### Calculated maximum shift of a host atom and defect formation energy for carbon interstitials

Here are the maximum shift of a host atom and defect formation energy I got for 12 carbon interstitials. All values were calculated in UPET with PET-OMat-S.

```json
[
  {"crystal": "ReO3", "crystal structure": "ReO3 type", "defect": "C interstitial, cell of 33 atoms", "max. shift of a host atom (Å)": 2.162, "defect formation energy (eV)": 3.06},
  {"crystal": "FeGe", "crystal structure": "P6/mmm", "defect": "C interstitial, cell of 37 atoms", "max. shift of a host atom (Å)": 1.067, "defect formation energy (eV)": 2.99},
  {"crystal": "BaPtP", "crystal structure": "P2_13", "defect": "C interstitial, cell of 25 atoms", "max. shift of a host atom (Å)": 0.652, "defect formation energy (eV)": 2.34},
  {"crystal": "SiC5", "crystal structure": "P3m1", "defect": "C interstitial, +0.75% biaxial strain in the (0001) plane, cell of 55 atoms", "max. shift of a host atom (Å)": 0.496, "defect formation energy (eV)": 4.51},
  {"crystal": "SrGa2Au2", "crystal structure": "P4/nmm", "defect": "C interstitial, cell of 31 atoms", "max. shift of a host atom (Å)": 0.460, "defect formation energy (eV)": 2.50},
  {"crystal": "AlPtMo6", "crystal structure": "Pm-3", "defect": "C interstitial, cell of 33 atoms", "max. shift of a host atom (Å)": 0.391, "defect formation energy (eV)": 2.22},
  {"crystal": "LaSe", "crystal structure": "rock salt", "defect": "C interstitial, cell of 33 atoms", "max. shift of a host atom (Å)": 0.351, "defect formation energy (eV)": 2.06},
  {"crystal": "Fe", "crystal structure": "bcc", "defect": "C interstitial, cell of 33 atoms", "max. shift of a host atom (Å)": 0.338, "defect formation energy (eV)": 0.83},
  {"crystal": "La2Al3Si", "crystal structure": "P-6m2", "defect": "C interstitial, cell of 25 atoms", "max. shift of a host atom (Å)": 0.197, "defect formation energy (eV)": 1.10},
  {"crystal": "NbAlMoC", "crystal structure": "P-6m2", "defect": "C interstitial, cell of 33 atoms", "max. shift of a host atom (Å)": 0.197, "defect formation energy (eV)": 1.04},
  {"crystal": "Cu", "crystal structure": "fcc", "defect": "C interstitial, cell of 28 atoms", "max. shift of a host atom (Å)": 0.102, "defect formation energy (eV)": 2.51},
  {"crystal": "Y", "crystal structure": "hcp", "defect": "C interstitial, cell of 37 atoms", "max. shift of a host atom (Å)": 0.091, "defect formation energy (eV)": -0.63}
]
```

There was a general tendency for a larger maximum shift of a host atom to go with a higher defect formation energy. The C interstitial in LaSe and the C interstitial in Cu did not fit this. The maximum shift of a host atom of the C interstitial in LaSe was larger (0.351 Å against 0.102 Å), but its defect formation energy was lower, 2.06 eV against 2.51 eV. I found a further exception in the C interstitial in FeGe compared with the C interstitial in SiC5. The maximum shift of a host atom of the C interstitial in FeGe was larger (1.067 Å vs. 0.496 Å), but the defect formation energy of the C interstitial in FeGe was lower (2.99 eV vs. 4.51 eV). The smallest maximum shift of a host atom belonged to the C interstitial in Y (0.091 Å) and the largest maximum shift of a host atom to the C interstitial in ReO3 (2.162 Å).

All defects were treated as neutral, with energies referenced to exchanging atoms with the pure elements.